# Overview of the outward shift of the neighbours and maximum gap near the Fermi level of point defects in crystals that contain sulfur

Using VASP with r2SCAN, I obtained the outward shift of the neighbours and maximum gap near the Fermi level of 7 point defects in crystals that contain sulfur, listed in the table below.

```
crystal     crystal structure                                             defect  mean outward shift of neighbours (Å)  max. gap near the Fermi level (eV)
Cd3Hg3Se5S               P3m1   S-on-Hg antisite (site 2 of 3), cell of 36 atoms                                -0.050                               0.560
SnPbTeS                   R3m                        S vacancy, cell of 27 atoms                                -0.058                               0.280
PdS2                        –                Pd vacancy, sheet, cell of 23 atoms                                -0.086                               0.939
Na3TaS4                 P-43m                        S vacancy, cell of 31 atoms                                 0.292                               1.949
ZrTiSn2S8                C2/m                       Sn vacancy, cell of 23 atoms                                -0.183                               0.686
CdBiS2Br                 C2/m          S vacancy (4-fold site), cell of 29 atoms                                -0.086                               1.296
Cd6Te2Se3S               P3m1  Se-on-Cd antisite (site 1 of 6), cell of 36 atoms                                 0.028                               0.461
```

In this table I see no clear relation between the maximum gap near the Fermi level and the outward shift of the neighbours. In this set, the maximum gap near the Fermi level is largest for the S vacancy in Na3TaS4 and smallest for the S vacancy in SnPbTeS.